The table below lists the gap between filled and empty levels and maximum atomic spin moment of 11 point defects in crystals that contain nitrogen, all calculated with WC in SIESTA. Structural relaxation had been carried out beforehand with r2SCAN, and these structures were used without change.

| crystal | crystal structure | defect | gap between filled and empty levels (eV) | max. spin moment of an atom (μB) |
|---|---|---|---|---|
| Ga3In2N5 | R3m | N interstitial, cell of 31 atoms | 0.000 | 0.5 |
| Ge2SnN4 | Cc | 12.5% Fe | 0.048 | 3.4 |
| Ga3AsN2 | Cmc2_1 | Ga vacancy (3-fold site), cell of 35 atoms | 0.141 | 0.3 |
| KCSN | Pbcm | O-doped, cell of 32 atoms | 1.080 | 0.5 |
| Na3BN2 | P2_1/c | N interstitial, cell of 25 atoms | 0.804 | 0.4 |
| GaN | zinc blende | Mn-doped, cell of 32 atoms | 0.000 | 3.6 |
| LaTiNO2 | I2_12_12_1 | 25% Cl | 0.000 | 0.4 |
| Si3Ge3N8 | P-6 | Si vacancy, cell of 27 atoms | 0.000 | 0.9 |
| Si3N4 | P6_3/m | Nb-doped, cell of 42 atoms | 0.340 | 0.7 |
| YSc2In3N6 | Cm | Sc vacancy (site 1 of 2), cell of 23 atoms | 0.000 | 0.4 |
| B2PN | R3m | P vacancy, cell of 27 atoms | 0.527 | 0.6 |

For these crystals, the gap between filled and empty levels and the maximum atomic spin moment appear to vary independently of one another.